Using VASP with r2SCAN, the volume per atom, density and formation energy were calculated for 10 crystals of space group Cmm2, and the results are gathered in the table. The mean atomic mass is not a calculated result but follows directly from the chemical formula.

```json
[
  {"crystal": "Nb2WMoSi8", "mean atomic mass (u)": 57.52, "volume per atom (Å³)": 14.0, "density (g/cm³)": 6.824, "formation energy (eV/atom)": -0.3991},
  {"crystal": "HfSi3Ge2C2", "mean atomic mass (u)": 54.00, "volume per atom (Å³)": 16.0, "density (g/cm³)": 5.594, "formation energy (eV/atom)": 0.1477},
  {"crystal": "HfGeSn2O8", "mean atomic mass (u)": 51.38, "volume per atom (Å³)": 11.5, "density (g/cm³)": 7.420, "formation energy (eV/atom)": -2.3443},
  {"crystal": "Mg3Zn3Cd2Te8", "mean atomic mass (u)": 94.67, "volume per atom (Å³)": 32.1, "density (g/cm³)": 4.903, "formation energy (eV/atom)": -0.7386},
  {"crystal": "WMoSi2Ge2", "mean atomic mass (u)": 80.20, "volume per atom (Å³)": 14.2, "density (g/cm³)": 9.357, "formation energy (eV/atom)": -0.1583},
  {"crystal": "Si5Sn3", "mean atomic mass (u)": 62.07, "volume per atom (Å³)": 25.1, "density (g/cm³)": 4.105, "formation energy (eV/atom)": 0.1599},
  {"crystal": "NbMo", "mean atomic mass (u)": 94.43, "volume per atom (Å³)": 16.7, "density (g/cm³)": 9.388, "formation energy (eV/atom)": -0.0681},
  {"crystal": "TiVW2Se8", "mean atomic mass (u)": 91.52, "volume per atom (Å³)": 21.8, "density (g/cm³)": 6.978, "formation energy (eV/atom)": -0.5313},
  {"crystal": "Hf2TiNbS8", "mean atomic mass (u)": 62.85, "volume per atom (Å³)": 21.3, "density (g/cm³)": 4.901, "formation energy (eV/atom)": -1.4485},
  {"crystal": "Al7CoCu4", "mean atomic mass (u)": 41.83, "volume per atom (Å³)": 13.8, "density (g/cm³)": 5.048, "formation energy (eV/atom)": -0.1031}
]
```

The largest volume per atom in the table belongs to Mg3Zn3Cd2Te8 (32.1 Å³), and the smallest to HfGeSn2O8 (11.5 Å³). Looking down the table, the crystals with a higher mean atomic mass mostly show a larger volume per atom as well. NbMo does not fit this tendency: its mean atomic mass is higher than that of Si5Sn3 (94.43 u against 62.07 u), yet its volume per atom is smaller (16.7 Å³ against 25.1 Å³). Of the crystals in the table, 3 contain germanium. Their mean volume per atom is 13.9 Å³, against 20.7 Å³ for the others.